## Computed mean nearest-neighbour distance and Young's modulus for crystals that contain tin

This table covers 15 crystals that contain tin. For each crystal it gives the mean nearest-neighbour distance and Young's modulus. The values come from calculations with SevenNet-0 in SevenNet 0.13.0.

```json
[
  {"crystal": "Cs2Sn2BrCl5 (I4/mmm)", "mean nearest-neighbour distance (Å)": 3.0622, "Young's modulus (GPa)": 18.19},
  {"crystal": "GeSn (wurtzite)", "mean nearest-neighbour distance (Å)": 2.6873, "Young's modulus (GPa)": 32.71},
  {"crystal": "FePdSnPb3 (C2)", "mean nearest-neighbour distance (Å)": 2.8998, "Young's modulus (GPa)": 43.01},
  {"crystal": "CuAgPdSn (Pm)", "mean nearest-neighbour distance (Å)": 2.7571, "Young's modulus (GPa)": 49.30},
  {"crystal": "SnCO4 (P2)", "mean nearest-neighbour distance (Å)": 1.5322, "Young's modulus (GPa)": 68.87},
  {"crystal": "Co3Cu3Sn2 (Pmm2)", "mean nearest-neighbour distance (Å)": 2.5768, "Young's modulus (GPa)": 84.46},
  {"crystal": "Co3Sn2Te2 (R-3m)", "mean nearest-neighbour distance (Å)": 2.5420, "Young's modulus (GPa)": 104.96},
  {"crystal": "CdSnO3 (R-3)", "mean nearest-neighbour distance (Å)": 2.1164, "Young's modulus (GPa)": 107.51},
  {"crystal": "GaHgSn2O6 (R3)", "mean nearest-neighbour distance (Å)": 2.0814, "Young's modulus (GPa)": 112.35},
  {"crystal": "LiInSn2O6 (R3)", "mean nearest-neighbour distance (Å)": 2.0778, "Young's modulus (GPa)": 133.43},
  {"crystal": "WSnO5 (Pm)", "mean nearest-neighbour distance (Å)": 1.9292, "Young's modulus (GPa)": 135.13},
  {"crystal": "HfSnO3 (cubic perovskite)", "mean nearest-neighbour distance (Å)": 2.2436, "Young's modulus (GPa)": 195.91},
  {"crystal": "Ba2ZrSnO6 (P4/mmm)", "mean nearest-neighbour distance (Å)": 2.2716, "Young's modulus (GPa)": 213.74},
  {"crystal": "SiSnC2 (R3m)", "mean nearest-neighbour distance (Å)": 1.9976, "Young's modulus (GPa)": 232.18},
  {"crystal": "Hf2GeSnO8 (Pmmm)", "mean nearest-neighbour distance (Å)": 1.9946, "Young's modulus (GPa)": 232.27}
]
```

- Cs2Sn2BrCl5 has the largest mean nearest-neighbour distance, with 3.0622 Å. SnCO4 has the smallest, with 1.5322 Å.
- As a rule, a higher Young's modulus goes with a smaller mean nearest-neighbour distance in this table.
- Not every pair follows the trend. For Ba2ZrSnO6, the Young's modulus is 213.74 GPa and the mean nearest-neighbour distance is 2.2716 Å. For SnCO4, they are 68.87 GPa and 1.5322 Å. So Ba2ZrSnO6 has the higher Young's modulus but the larger mean nearest-neighbour distance.